Here you will find calculated values of the defect formation energy and density of states near the Fermi level for 8 titanium vacancies. The calculations were done with PBEsol in Quantum ESPRESSO 7.5.

| crystal | crystal structure | defect | defect formation energy (eV) | DOS within 0.4 eV of the Fermi level (states/eV per atom) |
|---|---|---|---|---|
| Ti2CN | P4/mmm | Ti vacancy (next to 4 C and 2 N), cell of 31 atoms | 6.80 | 0.283 |
| Ti3CN2 | I4/mmm | Ti vacancy (next to 4 C and 2 N), cell of 29 atoms | 6.42 | 0.312 |
| HfTiCN | P4/mmm | Ti vacancy, cell of 31 atoms | 4.84 | 0.230 |
| HfTiNb2N4 | Pmm2 | Ti vacancy, cell of 31 atoms | 4.21 | 0.375 |
| Ti | hcp | Ti vacancy, cell of 35 atoms | 2.15 | 1.280 |
| ZrTiGe2 | Pmma | Ti vacancy, cell of 31 atoms | 1.85 | 0.566 |
| Ti3AlO6 | R3 | Ti vacancy (site 3 of 3), cell of 39 atoms | 1.77 | 0.521 |
| TiO | C2/m | Ti vacancy (site 2 of 3), cell of 29 atoms | −3.22 | 0.474 |

The highest defect formation energy in the table belongs to the Ti vacancy in Ti2CN, at 6.80 eV. The lowest belongs to the Ti vacancy in TiO, at −3.22 eV. In most cases, a crystal whose defect formation energy is higher has a density of states near the Fermi level that is lower, although there are exceptions. Not every pair follows the trend. The Ti vacancy in Ti, whose defect formation energy is higher than that of the Ti vacancy in TiO (2.15 eV versus −3.22 eV), has a density of states near the Fermi level of 1.280 states/eV per atom, which is higher than the 0.474 states/eV per atom found for the Ti vacancy in TiO. If the table is split into the 4 crystals that contain nitrogen and the rest, the mean defect formation energy is 5.57 eV for the first group and 0.64 eV for the second.